## Computed density of states near the Fermi level and formation energy for crystals that contain iridium

These are calculated values, not measured ones: density of states near the Fermi level and formation energy for 13 crystals that contain iridium, computed with PBEsol using CP2K 2026.2. The mean atomic mass is not a calculated result. It follows directly from the chemical formula.

| crystal | structure | mean atomic mass (u) | DOS within 0.2 eV of the Fermi level (states/eV per atom) | formation energy (eV/atom) |
|---|---|---|---|---|
| IrSe2 | rutile | 116.72 | 1.10 | -0.0024 |
| LaIr2Si2 | P4/nmm | 115.90 | 0.59 | -0.9775 |
| LaIrPb3 | I4mm | 190.55 | 0.35 | -0.0792 |
| IrWO4 | Cmmm | 73.34 | 0.27 | -1.4887 |
| NiPtIr2Si4 | Pm | 93.82 | 0.22 | -0.6748 |
| CoNi2Ir3Si3 | I-4m2 | 93.03 | 1.04 | 0.0300 |
| CuIr | WC type | 127.88 | 1.20 | 0.1779 |
| IrMoSi | half-Heusler | 105.42 | 0.70 | -0.2625 |
| PtIr3Si2Ge2 | Amm2 | 121.65 | 0.46 | -0.2921 |
| Ta3NbIr4 | I4/mmm | 175.58 | 0.75 | -0.5689 |
| Al3NiIrRu | P4mm | 72.15 | 0.27 | -0.7425 |
| IrRu | P4/mmm | 146.64 | 0.88 | -0.0318 |
| TaNbIr6 | P-6m2 | 178.40 | 0.35 | -0.6605 |

There is a tendency for the density of states near the Fermi level to be higher where the formation energy is higher. LaIrPb3 and Ta3NbIr4 go against this: the formation energy of LaIrPb3 is higher (-0.0792 eV/atom against -0.5689 eV/atom), yet its density of states near the Fermi level is lower (0.35 states/eV per atom against 0.75 states/eV per atom). CuIr has the highest density of states near the Fermi level in the table at 1.20 states/eV per atom, and NiPtIr2Si4 the lowest density of states near the Fermi level at 0.22 states/eV per atom. Calculations of this kind do not show whether all of these crystals can be made, and some of them exist only on paper.